### Calculated densities of states near the Fermi level of crystals of space group P-6m2

The table below lists the calculated densities of states near the Fermi level of 11 crystals of space group P-6m2, obtained with WC in SIESTA 5.4.2. The crystal structures had been relaxed beforehand with PBEsol. The mean atomic mass is not a calculated result but follows directly from the chemical formula.

| crystal | mean atomic mass (u) | DOS within 0.2 eV of the Fermi level (states/eV per atom) |
|---|---|---|
| Mn2BiAs | 98.4 | 0.6 |
| TaCu6W | 93.3 | 0.8 |
| VW3N4 | 82.3 | 0.4 |
| TaNbCo6 | 78.4 | 0.9 |
| ZrWC2 | 74.8 | 0.6 |
| Co3Pd | 70.8 | 1.0 |
| Mn6PdRu | 67.1 | 1.1 |
| TaAl6W | 65.8 | 0.6 |
| Co4SiGe | 56.1 | 1.0 |
| NbMoN2 | 54.2 | 0.4 |
| Nb3VN4 | 48.2 | 0.1 |

The density of states near the Fermi level does not follow the mean atomic mass in any clear way across this set. With a mean atomic mass of 67.1 u for Mn6PdRu and 65.8 u for TaAl6W, the two are almost alike in this respect, but their density of states near the Fermi level is quite different: 1.1 states/eV per atom against 0.6 states/eV per atom. Among these crystals, Mn6PdRu has the highest density of states near the Fermi level at 1.1 states/eV per atom, while Nb3VN4 has the lowest at 0.1 states/eV per atom.